## Calculated minimum direct gaps for a set of crystals that contain boron

Below are LAK values of minimum direct gaps for 10 crystals that contain boron, obtained with VASP 6.6.1. The calculations use structures previously relaxed with PBEsol. Unlike the other columns, the mean atomic mass is fixed by the formula alone. These calculations leave open whether all crystals can be made, and some are known only on paper.

```json
[
  {"crystal": "Al3BAs4", "structure": "Amm2", "mean atomic mass (u)": 48.9, "minimum direct gap (eV)": 1.0},
  {"crystal": "InBP2", "structure": "R3m", "mean atomic mass (u)": 46.9, "minimum direct gap (eV)": 0.7},
  {"crystal": "Ga2InB2P5", "structure": "I-4m2", "mean atomic mass (u)": 43.1, "minimum direct gap (eV)": 1.0},
  {"crystal": "InB4P5", "structure": "Cm", "mean atomic mass (u)": 31.3, "minimum direct gap (eV)": 0.3},
  {"crystal": "LaCo3B4O12", "structure": "R32", "mean atomic mass (u)": 27.5, "minimum direct gap (eV)": 2.0},
  {"crystal": "GaB2PN2", "structure": "P3m1", "mean atomic mass (u)": 25.1, "minimum direct gap (eV)": 1.2},
  {"crystal": "Sc2BN3", "structure": "P-3m1", "mean atomic mass (u)": 23.8, "minimum direct gap (eV)": 2.2},
  {"crystal": "AlB3PN3", "structure": "Cm", "mean atomic mass (u)": 16.6, "minimum direct gap (eV)": 1.4},
  {"crystal": "AlB3N4", "structure": "Pm", "mean atomic mass (u)": 14.4, "minimum direct gap (eV)": 4.5},
  {"crystal": "BN", "structure": "zinc blende", "mean atomic mass (u)": 12.4, "minimum direct gap (eV)": 9.8}
]
```

Mean atomic mass and minimum direct gap tend to move in opposite directions across the table. Al3BAs4 and InB4P5 run against this trend. The mean atomic mass of Al3BAs4 is higher (48.9 u against 31.3 u), but its minimum direct gap is larger (1.0 eV against 0.3 eV). The mean minimum direct gap is 0.9 eV for the 5 crystals that contain phosphorus and 3.9 eV for all others. The minimum direct gap ranges from 0.3 eV for InB4P5 to 9.8 eV for BN.